### The mean nearest-neighbour distance and formation energy of crystals of four elements

We consider here 15 crystals of four elements, whose mean nearest-neighbour distance and formation energy were computed with PBEsol in VASP 6.6.1 and are listed in the table that follows.

| crystal | mean nearest-neighbour distance (Å) | formation energy (eV/atom) |
|---|---|---|
| K3BaSe2I (P4/mmm) | 3.31 | -1.36 |
| Cs2SnI4Br2 (I4/mmm) | 3.04 | -1.22 |
| Y3Sc2InSb6 (P3m1) | 2.97 | -0.86 |
| Ag3Pb3AsP2 (P-6) | 2.76 | 0.08 |
| MgZnSn2Sb4 (I-4) | 2.71 | -0.05 |
| ZrTi2NbSi4 (Cmmm) | 2.62 | -0.56 |
| TiMn6Al3As3 (P-6m2) | 2.50 | -0.31 |
| MnFeNi9Pt (P4mm) | 2.47 | -0.07 |
| ScPb2PS6 (Fm-3m) | 2.46 | -0.46 |
| CoPt3Si3Ge (Pm) | 2.36 | -0.66 |
| CoPdRuSi6 (Imm2) | 2.32 | -0.44 |
| Ba2ZnHgO4 (P4/mmm) | 2.17 | -1.81 |
| VMn3Al2B4 (Cm) | 2.00 | -0.57 |
| Li2WSnO6 (R3) | 1.94 | -2.11 |
| SiGeSnN4 (Pm) | 1.81 | -0.36 |

Within this table, the mean nearest-neighbour distance and the formation energy show no clear relation to one another. At 0.08 eV/atom, the formation energy of Ag3Pb3AsP2 is the highest in the table, whereas that of Li2WSnO6, at -2.11 eV/atom, is the lowest.